Numerical results for crystals that contain bismuth: volume per atom, formation energy and maximum atomic spin moment

Listed below are 9 crystals that contain bismuth with their volume per atom, formation energy and maximum atomic spin moment, calculated in VASP at the PBE+U level.

| crystal | volume per atom (Å³) | formation energy (eV/atom) | max. spin moment of an atom (μB) |
|---|---|---|---|
| Na2Fe2Bi2O7 (P-3m1) | 19.0 | -1.633 | 4.2 |
| VCoBi2O6 (C2/c) | 12.6 | -1.825 | 2.7 |
| Eu5Bi2P2 (Cmce) | 32.0 | -0.933 | 6.7 |
| NiBi3O6 (P31c) | 16.4 | -1.294 | 1.8 |
| Rb2Fe2Bi2O7 (P-3m1) | 21.4 | -1.717 | 4.2 |
| FeNiBi2O8 (Imm2) | 12.5 | -1.259 | 4.2 |
| Cr2FeBiO8 (P-3m1) | 14.7 | -1.622 | 3.7 |
| Sr3CoBiO6 (R-3c) | 14.5 | -2.392 | 0.0 |
| VZn4BiO8 (C2/m) | 12.2 | -1.794 | 1.0 |

The maximum atomic spin moment is largest for Eu5Bi2P2, at 6.7 μB, and smallest for Sr3CoBiO6, at 0.0 μB. Across the table, the maximum atomic spin moment mostly increases with the formation energy. NiBi3O6 and Rb2Fe2Bi2O7 depart from this tendency. The formation energy of NiBi3O6 is higher (-1.294 eV/atom against -1.717 eV/atom), but its maximum atomic spin moment is smaller (1.8 μB against 4.2 μB).